## Point defects in crystals that contain lithium, calculated outward shift of the neighbours and maximum atomic spin moment

This page collects calculated outward shift of the neighbours and maximum atomic spin moment for 12 point defects in crystals that contain lithium. The calculations were carried out in GPAW at the PBEsol level.

| crystal | crystal structure | defect | mean outward shift of neighbours (Å) | max. spin moment of an atom (μB) |
|---|---|---|---|---|
| Na3Li3I2Cl4 | P2/m | Cl vacancy (site 1 of 2), cell of 23 atoms | 0.051 | 0.02 |
| NaLiCl2 | P4/mmm | Cl vacancy (next to 4 Li and 2 Na), cell of 31 atoms | 0.010 | 0.02 |
| LiFeP | P4/nmm | P vacancy, cell of 23 atoms | -0.131 | 1.59 |
| Li6BrCl5 | P2/m | Cl vacancy (site 2 of 3), cell of 23 atoms | -0.021 | 0.02 |
| KLiTe | P4/nmm | Li-on-Te antisite, +1.5% biaxial strain in the (001) plane, cell of 24 atoms | 0.091 | 0.04 |
| LiBr | wurtzite | Br vacancy, cell of 35 atoms | -0.160 | 0.02 |
| Li4PbSe2I2 | P4/mmm | Pb-on-Se antisite, cell of 36 atoms | 0.148 | 0.33 |
| SrLi4Se2I2 | P4/mmm | Li vacancy, cell of 35 atoms | 0.751 | 0.19 |
| LiGaS2 | Pna2_1 | Li-on-S antisite (site 1 of 2), cell of 32 atoms | 0.345 | 0.14 |
| LiCl | Immm | Cl vacancy, +1.6% biaxial strain in the (110) plane, cell of 31 atoms | -0.019 | 0.01 |
| Li2Fe2AsP | P4mm | As vacancy, cell of 23 atoms | -0.153 | 1.76 |
| Li5TiP3 | C2/c | Ti vacancy, cell of 35 atoms | 0.413 | 0.26 |

The maximum atomic spin moment of the As vacancy in Li2Fe2AsP, 1.76 μB, is the largest value in the table. At the other end, 0.01 μB is obtained for the Cl vacancy in LiCl. When the maximum atomic spin moment and the outward shift of the neighbours are compared across the table, no consistent relation is found. Among the listed crystals, 3 contain phosphorus. Their mean maximum atomic spin moment is 1.20 μB, against 0.09 μB for the others.